A comparison of crystals of space group I-42d by effective hole mass, elastic constant C33 and minimum optical phonon frequency

In the table I have put together the effective hole mass, elastic constant C33 and minimum optical phonon frequency of 8 crystals of space group I-42d. I calculated every value myself in VASP at the r2SCAN level.

```
crystal,hole mass (mₑ),C33 (GPa),min. optical phonon at Γ (cm⁻¹)
AgInTe2,0.1,52.42,29.4
InAgSe2,0.2,60.47,24.0
GaAgSe2,0.2,67.81,24.9
InAgS2,0.4,69.59,30.9
MgSiAs2,0.3,77.65,86.0
CdSiAs2,0.2,89.02,51.1
Be2TeSe,0.4,116.06,116.7
TiCdN2,1.0,180.67,108.0
```

In general I found that a higher minimum optical phonon frequency goes together with a higher elastic constant C33, but not in every case. I noticed at least one case that does not fit. With 29.4 cm⁻¹, the minimum optical phonon frequency of AgInTe2 is higher than the 24.0 cm⁻¹ of InAgSe2, but the elastic constant C33 of AgInTe2 is lower, at 52.42 GPa against 60.47 GPa.

The minimum optical phonon frequency ranges from 24.0 cm⁻¹ for InAgSe2 to 116.7 cm⁻¹ for Be2TeSe. If I only take the 4 crystals that contain silver, the mean minimum optical phonon frequency is 27.3 cm⁻¹. The other crystals give a mean of 90.5 cm⁻¹.